# Calculated gap between filled and empty levels, distance to the site's neighbours and change in volume per atom for point defects in crystals that contain tin

For 9 point defects in crystals that contain tin, the table gives the gap between filled and empty levels, distance to the site's neighbours and change in volume per atom as calculated with r2SCAN using the unnamed plane-wave code.

| crystal | crystal structure | defect | gap between filled and empty levels (eV) | mean distance to neighbours (Å) | change in volume (%) |
|---|---|---|---|---|---|
| Ca2SnO4 | Pbam | Si-doped, cell of 28 atoms | 3.375 | 1.884 | -3.8 |
| SiSn6O8 | F-43m | Ga-doped, cell of 30 atoms | 0.636 | 1.876 | -2.0 |
| CoCu2SnS4 | I-42m | Fe-doped, cell of 32 atoms | 0.249 | 2.303 | 0.4 |
| BeCdSn2As4 | I-42m | Mg-doped, cell of 40 atoms | 0.228 | 2.553 | 2.2 |
| SnS | Pnma | Rh-doped, cell of 32 atoms | 0.200 | 2.430 | -2.8 |
| SrSnS3 | Pnma | In-doped, cell of 40 atoms | 0.000 | 2.640 | 0.0 |
| Si12Ge3Sn | Cm | P-doped, cell of 48 atoms | 0.000 | 2.353 | -0.6 |
| SnPbSeS | R3m | Ga-doped, cell of 28 atoms | 0.000 | 2.992 | -3.6 |
| Nb2FePtSn2 | I-42d | Tl-doped, cell of 24 atoms | 0.000 | 2.915 | 1.0 |

For Si-doped Ca2SnO4 and Ga-doped SiSn6O8, the distance to the site's neighbours is close, at 1.884 Å and 1.876 Å. The gap between filled and empty levels, at 3.375 eV and 0.636 eV, is not. In most cases, a crystal with a larger distance to the site's neighbours has a smaller gap between filled and empty levels. Compared with P-doped Si12Ge3Sn, Mg-doped BeCdSn2As4 has the larger distance to the site's neighbours (2.553 Å against 2.353 Å) and still the larger gap between filled and empty levels (0.228 eV against 0.000 eV).